Phosphorus-doped crystals that contain selenium: substitution energy, distance to the site's neighbours and change in volume per atom

Unnamed-code calculations at the PBE+D3(BJ) level gave the substitution energy, distance to the site's neighbours and change in volume per atom of the 11 phosphorus-doped crystals that contain selenium listed here.

```
crystal     crystal structure                     defect  substitution energy (eV)  mean distance to neighbours (Å)  change in volume (%)
Pt2TeSe2S                P3m1  P-doped, cell of 24 atoms                       0.1                            2.447                 -0.62
PtSe2               CdI2 type  P-doped, cell of 27 atoms                       0.2                            2.417                 -1.15
Ga3InSe3S                P3m1  P-doped, cell of 32 atoms                       1.4                            2.331                 -1.42
Mo4Se3S5                 P3m1  P-doped, cell of 36 atoms                       1.5                            2.416                 -0.77
NbWSe2S2                P-6m2  P-doped, cell of 24 atoms                       1.6                            2.447                 -0.73
WSeS                     P3m1  P-doped, cell of 48 atoms                       1.6                            2.430                 -0.43
Zr2Hf3Se10              P-3m1  P-doped, cell of 45 atoms                       1.8                            2.543                 -1.31
SnSeS                    P3m1  P-doped, cell of 27 atoms                       1.8                            2.633                 -2.82
Sn4Se3S5                   Cm  P-doped, cell of 24 atoms                       2.1                            2.623                 -1.42
ZrSeS                    C2/m  P-doped, cell of 36 atoms                       2.5                            2.547                 -1.01
Hf4SeS7                  P3m1  P-doped, cell of 36 atoms                       2.7                            2.530                 -1.31
```

The distance to the site's neighbours tends to be larger where the substitution energy is higher. Compare P-doped Hf4SeS7 and P-doped SnSeS: the substitution energy is 2.7 eV against 1.8 eV, the distance to the site's neighbours 2.530 Å against 2.633 Å, so P-doped Hf4SeS7 combines a higher substitution energy with a distance to the site's neighbours that is smaller. P-doped Mo4Se3S5 and P-doped Pt2TeSe2S also deviate. The substitution energy of P-doped Mo4Se3S5 is higher (1.5 eV against 0.1 eV), but its distance to the site's neighbours, 2.416 Å, is smaller than the 2.447 Å of P-doped Pt2TeSe2S. The highest substitution energy belongs to P-doped Hf4SeS7, the lowest to P-doped Pt2TeSe2S.

All defects are neutral. Their energies refer to exchange of atoms with the pure elements.